## Density, mean nearest-neighbour distance and formation energy for a set of crystals that contain aluminium

Calculations with PET-OMAD-S in UPET 0.3.1 gave the density, mean nearest-neighbour distance and formation energy of 11 crystals that contain aluminium, which are collected in this table. The column of mean atomic mass was derived from the formulas alone.

```
crystal       structure  density (g/cm³)  mean nearest-neighbour distance (Å)  formation energy (eV/atom)  mean atomic mass (u)
Ti3Ta3Al2C4        P3m1              8.6                               2.2496                      −0.771                  65.7
Sc6AlN7            R-3m              4.4                               2.1976                      −1.970                  28.2
NbAl2Si5C4         P3m1              4.1                               2.1205                       0.226                  27.9
Al3Ga2P5          I-4m2              3.1                               2.3622                      −0.500                  37.5
TiNbAl6            C2/m              4.0                               2.6954                      −0.413                  37.8
Al4AsPS3          P-6m2              3.0                               2.4225                      −0.492                  34.4
Al2GaIn2N5        I-4m2              5.6                               1.9857                      −0.668                  42.3
HfAl3        Cu3Au type              6.5                               2.8683                      −0.373                  64.9
AlGa4Sb5           Imm2              5.3                               2.6465                      −0.122                  91.5
Ti2Al5W          P4/mmm              5.6                               2.7344                      −0.261                  51.8
AlGaPN             Pmm2              3.9                               2.0627                      −0.533                  35.4
```

No crystal in the table had a density above that of Ti3Ta3Al2C4, which was 8.6 g/cm³, or below that of Al4AsPS3, which was 3.0 g/cm³. The density tended to follow the mean atomic mass. Crystals whose mean atomic mass was higher generally showed a higher density. The tendency did not hold for Al3Ga2P5 and Sc6AlN7. Al3Ga2P5 had a mean atomic mass of 37.5 u and a density of 3.1 g/cm³, while Sc6AlN7 had 28.2 u and 4.4 g/cm³, so the higher mean atomic mass came with the lower density. The lower density of Al3Ga2P5 came from the room its atoms took up, 20.33 Å³ per atom against 10.72 Å³ for Sc6AlN7. This outweighed their higher mass. A further exception was found for Al4AsPS3 and NbAl2Si5C4: Al4AsPS3 had the higher mean atomic mass (34.4 u against 27.9 u), yet its density was lower than that of NbAl2Si5C4 (3.0 g/cm³ against 4.1 g/cm³). For Al4AsPS3 the volume per atom was 19.12 Å³, and for NbAl2Si5C4 it was 11.24 Å³. This difference made Al4AsPS3 the less dense of the two, even though its atoms were heavier. The 3 crystals that contain phosphorus had a mean density of 3.3 g/cm³, the others one of 5.5 g/cm³.